Basal-plane phonon-limited resistivity at 300 K, density and electron–phonon coupling constant of crystals of two elements

Using the unnamed code at the r2SCAN level, we obtained the basal-plane phonon-limited resistivity at 300 K, density and electron–phonon coupling constant of 9 crystals of two elements, as listed below.

```
crystal,structure,basal-plane phonon-limited resistivity at 300 K (μΩ cm),density (g/cm³),electron–phonon coupling λ
SnP,I4mm,6.1,5.557,0.4
Nb5Mo3,P4/mmm,6.7,9.184,0.4
V2In,I4/mmm,11.7,7.556,0.3
Ag3Sn,I4/mmm,9.5,9.729,0.4
CoW,P4/mmm,6.8,15.686,0.3
ZrH2,I4/mmm,14.6,5.637,0.2
NbN,NiAs type,19.6,8.331,0.2
Ag2F,CdI2 type,10.9,8.769,0.3
NbB2,P6/mmm,9.8,6.867,0.8
```

No clear relation between density and basal-plane phonon-limited resistivity at 300 K is apparent in this table. CoW shows the highest density in the set, 15.686 g/cm³, and SnP the lowest, 5.557 g/cm³.